### Bulk modulus and volume per atom of crystals that contain silicon

For 11 crystals that contain silicon, bulk modulus and volume per atom were calculated with PET-OMat-S using UPET and are tabulated below.

\begin{tabular}{lrrr}
\hline
crystal & structure & bulk modulus (GPa) & volume per atom (Å³) \\
\hline
Si3N4 & P6\_3/m & 231.2 & 10.6 \\
Fe3RuSi4 & R3 & 209.1 & 11.6 \\
Zn4Ni5Si & P4/mmm & 149.4 & 11.9 \\
Ni3RuSi3Ge & Pm & 172.1 & 12.9 \\
PdRuSi2 & P2\_1/m & 168.9 & 14.3 \\
ZrSi5Ge2C4 & Pmm2 & 130.2 & 14.5 \\
Hf2CoPt3Si4 & Cm & 180.6 & 15.3 \\
TiTaSi2 & Pmm2 & 123.3 & 15.4 \\
Hf2Si3Ge & C2 & 126.9 & 16.7 \\
MgSiAsP & I2\_12\_12\_1 & 63.9 & 22.6 \\
Si7Sn3 & R3m & 63.2 & 24.7 \\
\hline
\end{tabular}

- Si7Sn3 has the largest volume per atom (24.7 Å³), Si3N4 the smallest volume per atom (10.6 Å³).
- On the whole, the volume per atom is smaller where the bulk modulus is higher.
- Compared with Zn4Ni5Si, Hf2CoPt3Si4 has the higher bulk modulus (180.6 GPa against 149.4 GPa), yet its volume per atom of 15.3 Å³ is larger than the 11.9 Å³ of Zn4Ni5Si.